## Mean nearest-neighbour distance and electronic permittivity of crystals that contain gallium

Below are mean nearest-neighbour distance and electronic permittivity for 12 crystals that contain gallium. They come from calculations with r2SCAN, carried out in the unnamed code. The calculations do not establish that each of these crystals can be made. Some of them are, for now, only on paper.

\begin{tabular}{lrrr}
\hline
crystal & structure & mean nearest-neighbour distance (Å) & electronic relative permittivity \\
\hline
Al3GaHg2Se4 & Cm & 2.69 & 6.22 \\
GaSe & Pnnm & 2.45 & 7.54 \\
AlGa3InP5 & R3m & 2.38 & 8.99 \\
Li2Ga2Se3S & C2 & 2.37 & 5.15 \\
AlGa2P3 & I-4m2 & 2.36 & 8.65 \\
LiGaSeS & I2\_12\_12\_1 & 2.36 & 4.97 \\
Mg2GaAuS4 & I-42m & 2.35 & 5.47 \\
GaAlN2 & R-3m & 2.05 & 5.77 \\
AlGa5N6 & P31m & 1.92 & 5.18 \\
Ga2O3 & C2/m & 1.86 & 3.77 \\
Al2Ga2SiO8 & C2/m & 1.77 & 3.17 \\
Ga2SiGeO7 & Cm & 1.71 & 3.32 \\
\hline
\end{tabular}

The highest electronic permittivity in the table belongs to AlGa3InP5 (8.99), the lowest to Al2Ga2SiO8 (3.17). There is a tendency for mean nearest-neighbour distance and electronic permittivity to go up together, with some exceptions. The tendency does not hold for Li2Ga2Se3S and GaAlN2. Although Li2Ga2Se3S has the larger mean nearest-neighbour distance, 2.37 Å compared with 2.05 Å, its electronic permittivity of 5.15 is lower than the 5.77 of GaAlN2. The mean electronic permittivity is 3.42 for the 3 crystals that contain oxygen and 6.44 for the rest. AlGa3InP5 and Li2Ga2Se3S are almost equal in mean nearest-neighbour distance, at 2.38 Å and 2.37 Å, but clearly apart in electronic permittivity, at 8.99 and 5.15.